We calculated the effective electron mass and effective hole mass for 8 crystals of space group Cm, using r2SCAN in VASP 6.6.1, and collected the results in the table that follows. All crystal structures had been relaxed with LDA before these calculations were run. Unlike the other columns, the mean atomic mass follows from the formula alone.

```
crystal      mean atomic mass (u)  electron mass (mₑ)  hole mass (mₑ)
Al2Cd3SiO8                  39.09                0.34           3.972
In2Cd3GeO8                  54.82                0.19           3.616
SiGeN2O                     28.95                0.45           2.646
Ge4SN4O                     39.46                0.29           2.101
In2Cd3SiO8                  51.64                0.18           2.067
GaInCd3GeO8                 51.60                0.21           1.210
YSc3InN5                    40.86                0.39           0.692
GaIn2P3                     65.38                0.11           0.213
```

Looking across the table, a higher mean atomic mass tends to come with a smaller effective electron mass. Compare In2Cd3GeO8 with In2Cd3SiO8. The mean atomic mass is higher for In2Cd3GeO8 (54.82 u against 51.64 u), but the effective electron mass of In2Cd3GeO8 is larger (0.19 mₑ against 0.18 mₑ).

If you run down the column, SiGeN2O has the largest effective electron mass at 0.45 mₑ, and GaIn2P3 has the smallest at 0.11 mₑ. Of the crystals here, 3 contain nitrogen. Their mean effective electron mass is 0.38 mₑ, against 0.21 mₑ for the others.